Poisson's ratio, shear modulus, volume per atom and minimum optical phonon frequency of crystals of space group P2/m

The Poisson's ratio, shear modulus, volume per atom and minimum optical phonon frequency listed here for 8 crystals of space group P2/m are calculated values. We obtained them with PET-MAD-S 1.6 in UPET 0.3.1.

| crystal | Poisson's ratio | shear modulus (GPa) | volume per atom (Å³) | min. optical phonon at Γ (cm⁻¹) |
|---|---|---|---|---|
| CaZn2AsP | 0.3076 | 25.8 | 21.6 | -44.16 |
| TiTaNb2C4 | 0.2159 | 165.3 | 11.0 | 106.64 |
| Sc2InBN4 | 0.2683 | 58.8 | 12.9 | -118.35 |
| YSc2InN4 | 0.2212 | 120.7 | 12.5 | 124.00 |
| TiTa2NbC4 | 0.2261 | 163.9 | 10.9 | 98.29 |
| Ti2NbMoN4 | 0.2932 | 134.6 | 9.9 | -287.78 |
| Y5InN6 | 0.2319 | 102.0 | 14.4 | 87.07 |
| Na2LiSc3S6 | 0.2197 | 52.8 | 18.4 | 118.64 |

The Poisson's ratio ranges from 0.2159 for TiTaNb2C4 to 0.3076 for CaZn2AsP. Across the table, a higher minimum optical phonon frequency tends to go with a lower Poisson's ratio. Compare YSc2InN4 with TiTaNb2C4. Although YSc2InN4 has the higher minimum optical phonon frequency (124.00 cm⁻¹, against 106.64 cm⁻¹), its Poisson's ratio of 0.2212 is higher than the 0.2159 of TiTaNb2C4. Imaginary phonon frequencies are written as negative numbers in this table. Their presence means that the structure, in this form, is not stable.